**Films with (110) faces that contain iodine and their band gap and mean nearest-neighbour distance**

The table below lists band gap and mean nearest-neighbour distance for 12 films with (110) faces that contain iodine, all calculated at the PBEsol level with GPAW 26.7.0.

| crystal | crystal structure | film | band gap (eV) | mean nearest-neighbour distance (Å) |
|---|---|---|---|---|
| CuI(110) | zinc blende | 10.6 Å | 1.6 | 2.5406 |
| Cs2WI2Cl4(110) | – | 7 Å, I at the surface | 0.0 | 2.6916 |
| Na3Ag2I5(110) | – | 11 Å, Ag at the surface | 1.7 | 2.9793 |
| Na3Li2I5(110) | – | 11 Å, Li at the surface | 3.2 | 2.9900 |
| In2IBr(110) | Amm2 | 9.8 Å | 1.3 | 3.0360 |
| NaI(110) | rock salt | 9.0 Å | 3.3 | 3.0869 |
| Cs2NaScI6(110) | Fm-3m | 12.6 Å | 2.0 | 3.0870 |
| Rb2Na3I5(110) | – | 11 Å, Rb at the surface | 3.2 | 3.2012 |
| Rb2IBr(110) | P4/mmm | 17.7 Å | 4.0 | 3.4779 |
| Cs2RbI3(110) | I4/mmm | 3.8 Å | 3.9 | 3.7163 |
| RbI(110) | CsCl type | 12.3 Å | 3.2 | 3.7284 |
| CsI(110) | CsCl type | 9.6 Å | 3.4 | 3.8747 |

Looking across the table, mean nearest-neighbour distance and band gap tend to rise together, although the trend is not strict. For In2IBr(110) and Na3Ag2I5(110), things go the other way: In2IBr(110) leads in mean nearest-neighbour distance with 3.0360 Å against 2.9793 Å, but its band gap is smaller, at 1.3 eV compared with 1.7 eV. Another exception concerns Cs2NaScI6(110) and Na3Li2I5(110). With 3.0870 Å against 2.9900 Å, Cs2NaScI6(110) has the larger mean nearest-neighbour distance of the two, but its band gap (2.0 eV) is smaller than that of Na3Li2I5(110) (3.2 eV). For Na3Li2I5(110) and In2IBr(110), the mean nearest-neighbour distance is about the same (2.9900 Å, 3.0360 Å), while the band gap differs clearly (3.2 eV, 1.3 eV).